Crystals of three elements: Young's modulus, longitudinal speed of sound and band gap

Here you will find calculated values of the Young's modulus, longitudinal speed of sound and band gap for 14 crystals of three elements. The calculations were done with PW91 in VASP.

```
crystal,structure,Young's modulus (GPa),longitudinal speed of sound (km/s),band gap (eV)
SiGeO4,Cmmm,393,9.48,2.59
GeSnO4,Cmmm,258,7.26,0.61
AlB2As3,I-4m2,180,6.71,0.65
ZrHf3N4,Pm-3m,394,6.30,0.00
TiNiGe,half-Heusler,206,6.23,0.62
HfSiC2,P-4m2,123,5.59,0.00
AlGa2As3,I-4m2,101,5.08,0.63
ZrPtGe,half-Heusler,155,4.73,1.19
HfPtGe,half-Heusler,159,4.29,1.06
KCdCl3,cubic perovskite,33,4.02,1.78
Li3AuO,Pm-3m,81,3.93,1.06
Na3AuO,Pm-3m,50,3.52,1.04
SiSn2Pb,P-4m2,49,3.33,0.00
SiTeS,I2_12_12_1,33,3.22,1.13
```

As a general tendency, the Young's modulus is higher where the longitudinal speed of sound is higher. Not every pair follows the trend. GeSnO4, whose longitudinal speed of sound is higher than that of ZrHf3N4 (7.26 km/s versus 6.30 km/s), has a Young's modulus of 258 GPa, which is lower than the 394 GPa found for ZrHf3N4. A further exception is HfSiC2 compared with HfPtGe: HfSiC2 has the higher longitudinal speed of sound (5.59 km/s against 4.29 km/s), yet its Young's modulus of 123 GPa is lower than the 159 GPa found for HfPtGe.